**Calculated gap between filled and empty levels and defect formation energy of point defects in crystals that contain selenium**

Calculations with PBEsol in Quantum ESPRESSO gave the gap between filled and empty levels and defect formation energy of 12 point defects in crystals that contain selenium. These values are collected in the table.

```
crystal,crystal structure,defect,gap between filled and empty levels (eV),defect formation energy (eV)
Mg4TeSe3,Cm,"Se-on-Mg antisite (site 2 of 4), cell of 32 atoms",1.18,3.44
ZnCd2SeS2,P3m1,"Se vacancy (site 2 of 2), cell of 35 atoms",0.98,1.99
Cd2TeSe,R3m,"Se vacancy, cell of 27 atoms",0.90,2.83
Cd2SeS,P3m1,"S-on-Se antisite (site 2 of 2), cell of 32 atoms",0.62,-0.16
Sb2TeSeS,–,"Te vacancy (6-fold site), sheet, cell of 19 atoms",0.43,1.45
InSbTe2Se,–,"Te-on-Se antisite, sheet, cell of 35 atoms",0.42,0.41
BiSbTe2Se,–,"Te vacancy (next to 1 Bi and 2 Sb), sheet, cell of 19 atoms",0.41,1.44
Cd4Te2SeS,Pmm2,"Se-on-Te antisite, cell of 32 atoms",0.37,-0.43
CdCu2SiSe4,I-4,"Se interstitial, cell of 33 atoms",0.31,1.86
Pb4Te2SeS,Pmm2,"S-on-Te antisite (site 1 of 2), cell of 32 atoms",0.15,-0.28
Cs2Se,Pnma,"Cs vacancy (3-fold site), cell of 23 atoms",0.00,2.39
Pb5SeS4,R-3m,"Pb vacancy (site 1 of 3), cell of 29 atoms",0.00,2.22
```

The table shows no clear relation between the gap between filled and empty levels and the defect formation energy.

The defects are neutral. Their energies are for atoms exchanged with the pure elements.